## Calculated density of states near the Fermi level, density and volume per atom of crystals that contain titanium

This table collects calculated density of states near the Fermi level, density and volume per atom for 8 crystals that contain titanium, obtained with vdW-DF2 in SIESTA. The mean atomic mass follows from the chemical formula alone.

```
crystal     structure  mean atomic mass (u)  DOS within 0.2 eV of the Fermi level (states/eV per atom)  density (g/cm³)  volume per atom (Å³)
TiTaC2           R-3m                 63.21                                                      0.327            9.244                11.354
HfTi2CN2         P3m1                 52.37                                                      0.412            7.728                11.254
TiIrO4          I-4m2                 50.68                                                      0.630            6.507                12.932
Zr2HfTiSi4         Pm                 65.14                                                      0.301            6.056                17.863
Ti4ZnGaC2       P-6m2                 43.82                                                      0.643            4.952                14.695
Ti2CN            R-3m                 30.44                                                      0.386            4.804                10.521
Ti3VB4             Pm                 29.72                                                      0.523            4.602                10.726
Ti4ZnSiC2       P-6m2                 38.62                                                      0.539            4.503                14.240
```

Crystals with a higher mean atomic mass tend to have a higher density. Zr2HfTiSi4 has a higher mean atomic mass than HfTi2CN2, 65.14 u against 52.37 u. Its density is nevertheless lower, 6.056 g/cm³ against 7.728 g/cm³. Zr2HfTiSi4 is less dense than HfTi2CN2 although its atoms are heavier. Density equals mean atomic mass over volume per atom. The volume per atom of Zr2HfTiSi4 is 17.863 Å³, compared with 11.254 Å³ for HfTi2CN2. This larger volume explains the lower density. TiTaC2 has the highest density in the set, 9.244 g/cm³, while Ti4ZnSiC2 has the lowest density, 4.503 g/cm³.